### Crystals of space group I4_1/amd that contain fluorine: calculated maximum atomic spin moment, formation energy and lattice parameter a

Listed below are the calculated maximum atomic spin moment, formation energy and lattice parameter a of 6 crystals of space group I4_1/amd that contain fluorine. The calculations were done with PBE+U in VASP 6.6.1. Unlike the other columns, the mean atomic mass does not come from the calculations but simply from the formula.

| crystal | max. spin moment of an atom (μB) | formation energy (eV/atom) | mean atomic mass (u) | a (Å) |
|---|---|---|---|---|
| Zn2Co2OF6 | 2.8 | -2.168 | 34.42 | 7.122 |
| Cd2Co2OF6 | 2.8 | -2.233 | 42.97 | 7.429 |
| FeAg2F5 | 4.3 | -1.851 | 45.82 | 6.767 |
| V2Hg2OF6 | 2.3 | -2.337 | 57.55 | 7.717 |
| Cr2Hg2OF6 | 3.3 | -2.214 | 57.74 | 7.779 |
| Co2Hg2OF6 | 2.8 | -1.904 | 59.00 | 7.526 |

Looking down the table, one sees that the mean atomic mass mostly follows the lattice parameter a: crystals with a larger lattice parameter a usually have a higher mean atomic mass. A comparison of Zn2Co2OF6 with FeAg2F5 runs against this tendency: Zn2Co2OF6 has a larger lattice parameter a (7.122 Å against 6.767 Å), and yet its mean atomic mass, 34.42 u, is lower than the 45.82 u of FeAg2F5. Among the crystals in the table, Cr2Hg2OF6 has the largest lattice parameter a (7.779 Å) and FeAg2F5 has the smallest lattice parameter a (6.767 Å).